### Density and volume per atom across crystals with the fcc structure

We calculated the density and volume per atom for 13 crystals with the fcc structure, using PET-OMAD-S in UPET, and collected the results in the table that follows.

```
crystal	density (g/cm³)	volume per atom (Å³)
Ba	3.89	58.6
Pt	21.60	15.0
Lu	10.76	27.0
Na	1.05	36.4
Bi	11.53	30.1
Ag	10.79	16.6
Ta	16.54	18.2
Zn	7.63	14.2
W	19.10	16.0
Y	4.80	30.8
Mg	1.79	22.5
K	0.91	71.0
In	7.45	25.6
```

On the whole, the higher the density, the smaller the volume per atom, as a rule rather than without fail. Compare Ta with Zn. The density is higher for Ta (16.54 g/cm³ against 7.63 g/cm³), but the volume per atom of Ta is larger (18.2 Å³ against 14.2 Å³). The mean atomic mass explains it: 180.9 u for Ta against 65.4 u for Zn. That outweighs the larger volume per atom of Ta, so Ta ends up denser. K comes out with the largest volume per atom in the table, 71.0 Å³, while Zn has the smallest, 14.2 Å³.